# Band gap, layer spacing and energy above the bulk across a set of sheets that contain bismuth

The table below collects the band gap, layer spacing and energy above the bulk of 10 sheets that contain bismuth, all of them calculated with PBE+D3(BJ) in the unnamed plane-wave code.

```
crystal           form  band gap (eV)  layer spacing (Å)  energy above the bulk (J/m²)
Bi2Sb2Te5S    2 layers          0.486            10.0445                         0.406
LaBiI2O2      2 layers          1.288             9.0996                         0.336
Bi2Te3        2 layers          0.574            10.1706                         0.453
Bi2I5Br       4 layers          2.127             6.8892                         0.202
VBiP2Br2      2 layers          0.000             5.7653                         0.422
In2Bi2As3Br3  2 layers          0.000            10.0013                         0.493
Bi3SbTe6      3 layers          0.406            10.1228                         0.444
AgBiP2Se6     3 layers          1.286             6.4997                         0.369
Bi4SeS5       2 layers          0.626             9.2624                         0.365
Bi2TeSeS      2 layers          0.765             9.5681                         0.413
```

The band gap broadly moves against the energy above the bulk, so that crystals whose energy above the bulk is higher tend to have a band gap that is smaller. A departure from this tendency is seen for Bi2Te3 and VBiP2Br2. Of the two, Bi2Te3 has the higher energy above the bulk, 0.453 J/m² compared with 0.422 J/m², whereas its band gap, 0.574 eV, is larger than the 0.000 eV of VBiP2Br2.